**Calculated defect formation energy and maximum atomic spin moment for point defects in crystals that contain sulfur**

The table lists the defect formation energy and maximum atomic spin moment of 7 point defects in crystals that contain sulfur, calculated with LDA in GPAW.

| crystal | crystal structure | defect | defect formation energy (eV) | max. spin moment of an atom (μB) |
|---|---|---|---|---|
| ZrS2 | – | S vacancy, sheet, cell of 35 atoms | 0.50 | 0.00 |
| Zn5CdTe3S3 | P3m1 | Zn vacancy (site 5 of 5), cell of 35 atoms | 2.50 | 0.00 |
| Ge4SN4O | Cm | N vacancy (site 2 of 2), cell of 29 atoms | 3.07 | 0.11 |
| FeH2SO5 | C2/c | O vacancy (3-fold site), cell of 35 atoms | 3.18 | 3.53 |
| ZnGa2Se2S2 | Cmm2 | Ga vacancy, cell of 27 atoms | 3.86 | 0.11 |
| WS2 | – | W-on-S antisite, sheet, cell of 36 atoms | 5.86 | 1.13 |
| W2MoS6 | – | W-on-S antisite (next to 3 W), sheet, cell of 27 atoms | 7.16 | 0.90 |

On the whole, the maximum atomic spin moment is larger where the defect formation energy is higher. The W-on-S antisite in W2MoS6 goes against this tendency. Its defect formation energy is higher than that of the O vacancy in FeH2SO5 (7.16 eV against 3.18 eV), yet its maximum atomic spin moment, 0.90 μB, is smaller than the 3.53 μB of the O vacancy in FeH2SO5.